Listed here are 6 films that contain titanium together with their maximum atomic spin moment and density of states near the Fermi level, each calculated with WC in Quantum ESPRESSO 7.5. The geometries were not relaxed in these calculations but taken from an earlier relaxation with PBEsol.

```
crystal	crystal structure	film	max. spin moment of an atom (μB)	DOS within 0.2 eV of the Fermi level (states/eV per atom)
TiNbCo(001)	–	10 Å, Nb at the surface	0.000	1.9
ZrTiCo(001)	–	10 Å, Zr at the surface	0.873	1.1
TiN(11-20)	WC type	10.1 Å	0.009	0.7
Cs2TiPCl(11-20)	P-6m2	8.5 Å	0.533	0.5
Ti2Co(001)	–	10 Å, Ti at the surface	0.000	1.4
TiVCo(001)	–	10 Å, V at the surface	0.000	1.8
```

In most cases, a crystal with a larger maximum atomic spin moment has a lower density of states near the Fermi level. ZrTiCo(001) and TiN(11-20) run against this tendency. ZrTiCo(001) has the larger maximum atomic spin moment of the two (0.873 μB against 0.009 μB), yet its density of states near the Fermi level is higher (1.1 states/eV per atom against 0.7 states/eV per atom).